For 14 crystals of two elements, we calculated the Fermi velocity and density of states near the Fermi level with LDA, using FLEUR. The results are collected in the table below. Structural relaxation was carried out separately, with r2SCAN, ahead of these calculations. The mean atomic mass is not produced by the calculations but is fixed by the formula.

| crystal | mean atomic mass (u) | mean Fermi velocity (×10⁵ m/s) | DOS within 0.2 eV of the Fermi level (states/eV per atom) |
|---|---|---|---|
| LaAu (Cmcm) | 167.9 | 4.327 | 0.76 |
| CuPt (R-3m) | 129.3 | 7.322 | 0.43 |
| TaGe (rock salt) | 126.8 | 5.789 | 0.64 |
| TaP (rock salt) | 106.0 | 7.143 | 0.69 |
| Cu3Pb (I4/mmm) | 99.5 | 8.776 | 0.29 |
| CuAg3 (I4/mmm) | 96.8 | 12.313 | 0.28 |
| Cu3Rh (Cmmm) | 73.4 | 3.848 | 0.72 |
| TiGa (P4/mmm) | 58.8 | 4.067 | 0.74 |
| ReO3 (ReO3 type) | 58.6 | 8.665 | 0.22 |
| V3Cu (Cu3Au type) | 54.1 | 2.403 | 1.62 |
| AlAs (rock salt) | 51.0 | 7.505 | 0.41 |
| YB2 (P6/mmm) | 36.8 | 5.932 | 0.34 |
| Mg2Ni (antifluorite) | 35.8 | 7.702 | 0.39 |
| NiH (rock salt) | 29.9 | 4.272 | 0.40 |

As a rule, though not a strict one, the Fermi velocity decreases as the density of states near the Fermi level increases. One exception is given by TaP and NiH: the density of states near the Fermi level is higher for TaP (0.69 states/eV per atom) than for NiH (0.40 states/eV per atom), while the Fermi velocity is higher for TaP (7.143 ×10⁵ m/s) than for NiH (4.272 ×10⁵ m/s). V3Cu has the highest density of states near the Fermi level in the table, at 1.62 states/eV per atom, and ReO3 has the lowest density of states near the Fermi level, at 0.22 states/eV per atom.